The table below gives the net spin moment per atom and refractive index at 589 nm of 9 crystals that contain nickel, all calculated with PBEsol in VASP.

| crystal | structure | net moment per atom (μB) | refractive index at 589 nm |
|---|---|---|---|
| NiAg | P4/mmm | 0.1 | 2.38 |
| TiNiO3 | R-3 | 0.4 | 3.47 |
| CoNi6Sn | P4/mmm | 0.5 | 2.25 |
| MnNi6Sn | P4/mmm | 0.6 | 2.73 |
| Ni3Pt | Cu3Au type | 0.6 | 2.40 |
| Hf2FeNiO6 | R3 | 0.6 | 2.30 |
| Ti2FeNiO6 | R3 | 0.6 | 3.24 |
| FeNi6Sn | P4/mmm | 0.6 | 2.31 |
| Mn4Ga5Ni | P4/mmm | 0.9 | 2.93 |

TiNiO3 has the highest refractive index at 589 nm in the table, at 3.47, and CoNi6Sn the lowest, at 2.25. Comparing refractive index at 589 nm with net spin moment per atom across these crystals, I find no recognisable pattern.